Using PBEsol as implemented in GPAW, we computed the minimum direct gap and electron affinity of 17 films with (001) faces that contain oxygen, and the table shows them side by side.

```
crystal           crystal structure                    film  minimum direct gap (eV)  electron affinity (eV)
BaLa2HfO6(001)                    –  9 Å, La at the surface                    3.179                    1.02
HfO2(001)                    rutile                   9.6 Å                    4.017                    2.06
ZrHfO4(001)                       –   7 Å, O at the surface                    3.651                    2.28
SrWO4(001)                   I4_1/a                   5.9 Å                    4.518                    2.54
AlHO2(001)                     Pa-3                   7.1 Å                    4.077                    2.87
TaAlO4(001)                       –  10 Å, O at the surface                    2.975                    3.85
TiO2(001)                  I4_1/amd                   4.8 Å                    2.151                    4.35
TaNO(001)                      C2/m                  12.8 Å                    1.787                    4.47
Ca3Mo3Se4O8(001)                  –  8 Å, Se at the surface                    0.925                    4.82
MgZn2O3(001)                   Immm                  18.0 Å                    0.963                    4.83
GeO2(001)                      Pbcn                   4.8 Å                    3.458                    4.84
In2O3(001)                     C2/c                   7.9 Å                    1.419                    4.97
LaBiO4(001)                    C2/c                  10.3 Å                    0.710                    5.14
SiGeO4(001)                      C2                   6.3 Å                    2.890                    5.22
BiVO4(001)                   I4_1/a                   8.7 Å                    1.932                    5.27
Ge3Sn2O10(001)                    –  7 Å, Sn at the surface                    0.173                    5.51
ZnWO4(001)                     P2/c                   7.4 Å                    2.056                    5.56
```

Of all the crystals listed, ZnWO4(001) has the largest electron affinity (5.56 eV) and BaLa2HfO6(001) the smallest electron affinity (1.02 eV). Where the electron affinity is larger, the minimum direct gap is usually smaller. The rule does not hold for every pair. SiGeO4(001) has a larger electron affinity than Ca3Mo3Se4O8(001) (5.22 eV against 4.82 eV), yet a larger minimum direct gap (2.890 eV against 0.925 eV). Averaged over the 3 crystals that contain hafnium, the electron affinity comes to 1.79 eV. For the others it is 4.59 eV.